### Crystals of space group R3 compared by lattice parameter a and elastic constant C12

For a first look at crystals of space group R3, the table shows the lattice parameter a and elastic constant C12 of 19 of them, as calculated with rigid-ion Morse in LAMMPS.

| crystal | a (Å) | C12 (GPa) |
|---|---|---|
| Zr2CoNiO6 | 5.37 | 122.2 |
| CaZn5O6 | 5.84 | 126.6 |
| Mg2ZrGeO6 | 5.19 | 135.6 |
| MgZnSiGeO6 | 4.88 | 160.5 |
| ZrTiCoNiO6 | 5.24 | 126.3 |
| SrTiFe2O6 | 5.27 | 130.4 |
| SrSc2TiO6 | 5.43 | 121.2 |
| MgZnSn2O6 | 5.27 | 115.1 |
| Mg2ZrSiO6 | 5.14 | 143.6 |
| ZrTiZn2O6 | 5.22 | 124.4 |
| TiNi2SnO6 | 5.17 | 127.7 |
| MgZnGe2O6 | 4.95 | 147.9 |
| Mg4Ti2SiGeO12 | 5.00 | 144.2 |
| AlCuSn2O6 | 5.14 | 107.6 |
| Ti2MnZnO6 | 5.12 | 121.7 |
| Ti2AlCuO6 | 4.96 | 142.0 |
| Zn2GeSnO6 | 5.07 | 133.1 |
| Mg2Zn2Ge3SnO12 | 5.03 | 142.5 |
| MgZnSi2O6 | 4.81 | 160.0 |

Of all the crystals in the table, MgZnSiGeO6 has the highest elastic constant C12, 160.5 GPa, and AlCuSn2O6 has the lowest, 107.6 GPa. There is a tendency here: a larger lattice parameter a usually goes along with a lower elastic constant C12.

The trend is not followed by CaZn5O6 and AlCuSn2O6. The lattice parameter a of CaZn5O6 is larger (5.84 Å, against 5.14 Å for AlCuSn2O6), while the elastic constant C12 of CaZn5O6, at 126.6 GPa, is higher than the 107.6 GPa of AlCuSn2O6. If you take only the 4 crystals that contain silicon, their elastic constant C12 averages 152.1 GPa, compared with 128.3 GPa for the rest.